## Table of density, effective hole mass and volume per atom for crystals that contain zinc

Listed below are the density, effective hole mass and volume per atom of 9 crystals that contain zinc. All values were obtained from LDA calculations in CP2K 2026.2.

```
crystal      structure  density (g/cm³)  hole mass (mₑ)  volume per atom (Å³)
Mg3Zn2O5        I4/mmm            5.038            0.81                 9.350
MgZnS2            P3m1            3.114            0.46                20.504
MgZnCdS3        C222_1            3.801            0.42                21.717
MgZnSeS           P3m1            3.778            0.42                22.056
Zn2CdBr4F2      I4/mmm            4.729            0.82                23.442
Zn6Te4SeS        P-4m2            5.648            0.20                24.836
ZnCd3Te2Se2         Cm            5.888            0.12                28.760
ZnCdTe2            R3m            5.920            0.16                30.365
Zn2CdHgTe4        P3m1            6.506            0.12                30.442
```

Crystals with a larger effective hole mass tend to have a smaller volume per atom, although not without exception. An exception is Zn2CdBr4F2: its effective hole mass is larger than that of MgZnS2 (0.82 mₑ against 0.46 mₑ), yet its volume per atom is larger (23.442 Å³ against 20.504 Å³). The mean effective hole mass is 0.15 mₑ over the 4 entries that contain tellurium and 0.59 mₑ over all other entries.